For 13 crystals that contain oxygen, the effective hole mass, band gap and volume per atom were calculated with PBEsol. The program used was VASP. The table below shows the results. Unlike the other columns, the mean atomic mass is fixed by the formula and needs no calculation. Calculations of this kind do not show whether all of these crystals can be made. Some of them exist only on paper.

```
crystal              hole mass (mₑ)  band gap (eV)  volume per atom (Å³)  mean atomic mass (u)
CdAgPO4 (Cmcm)                1.484           0.90                12.364                 45.04
PbTiO3 (I4/m)                 1.153           2.18                14.473                 60.61
Rb3BrO (Pm-3m)                0.865           0.38                32.401                 70.46
Mg2Pt3O8 (R-3m)               1.968           1.70                11.713                 58.60
VInSi2O8 (I-4m2)              2.125           1.13                10.152                 29.16
Li2Nb2PbO7 (I4/mmm)           1.021           1.57                11.745                 43.24
Al2AgAuO4 (C2/m)              0.466           1.02                11.011                 52.85
Sr3ZrHfO7 (I4mm)              1.361           3.27                14.620                 53.71
LiCoSeO (R3m)                 3.354           0.52                12.361                 40.21
Ti2N2O (Cc)                   1.056           1.39                10.321                 27.95
Pb2SbPO6 (Pmm2)               1.448           0.70                14.643                 66.31
MgAs2O6 (P4_2/mnm)            1.518           0.68                 9.549                 30.02
La2YScO6 (P3m1)               2.843           3.53                13.974                 50.77
```

As a rule of thumb for this table, the larger the volume per atom, the higher the mean atomic mass. Not every pair of crystals follows it. Compare CdAgPO4 and Mg2Pt3O8. CdAgPO4 has the larger volume per atom, 12.364 Å³ against 11.713 Å³. Its mean atomic mass, however, is lower: 45.04 u against 58.60 u. Rb3BrO has the largest volume per atom, 32.401 Å³. MgAs2O6 has the smallest, 9.549 Å³.